# Computed gap between filled and empty levels and maximum atomic spin moment of point defects in crystals that contain oxygen

Calculations with PBEsol in CP2K supplied the gap between filled and empty levels and maximum atomic spin moment of the 11 point defects in crystals that contain oxygen shown in the table. The crystal structures were relaxed beforehand with PBE.

\begin{tabular}{lrrrr}
\hline
crystal & crystal structure & defect & gap between filled and empty levels (eV) & max. spin moment of an atom (μB) \\
\hline
Mg2CdO3 & I-4m2 & 25\% Cu & 0.45 & 0.7 \\
ScAl2GaO6 & R3 & Al vacancy (site 1 of 2), cell of 39 atoms & 0.02 & 0.5 \\
HfO2 & P4\_2/nmc & Y-doped, +0.75\% biaxial strain in the (001) plane, cell of 24 atoms & 0.00 & 0.1 \\
TiSi2O6 & C222 & Sb-doped, cell of 36 atoms & 0.43 & 0.5 \\
YTaO4 & P2\_1 & N-doped, cell of 24 atoms & 0.80 & 0.7 \\
CaCu2O2 & I4\_1/amd & 25\% N & 0.00 & 0.3 \\
ZrHfO4 & P-4m2 & Zr vacancy, cell of 23 atoms & 0.16 & 0.8 \\
AlNi2SbO6 & R3 & Ni vacancy (site 1 of 2), cell of 39 atoms & 0.00 & 1.5 \\
Al2O3 & R-3 & Cd-doped, cell of 40 atoms & 0.00 & 0.1 \\
La2LuYO6 & Pm & N-doped, cell of 40 atoms & 0.48 & 0.8 \\
V2Mn2O7 & C2/m & O vacancy (4-fold site), cell of 32 atoms & 0.00 & 4.6 \\
\hline
\end{tabular}

A mean gap between filled and empty levels of 0.01 eV applies to the 3 crystals that contain aluminium, while the rest average 0.29 eV. In these crystals, the gap between filled and empty levels and the maximum atomic spin moment do not appear to be related in any clear way.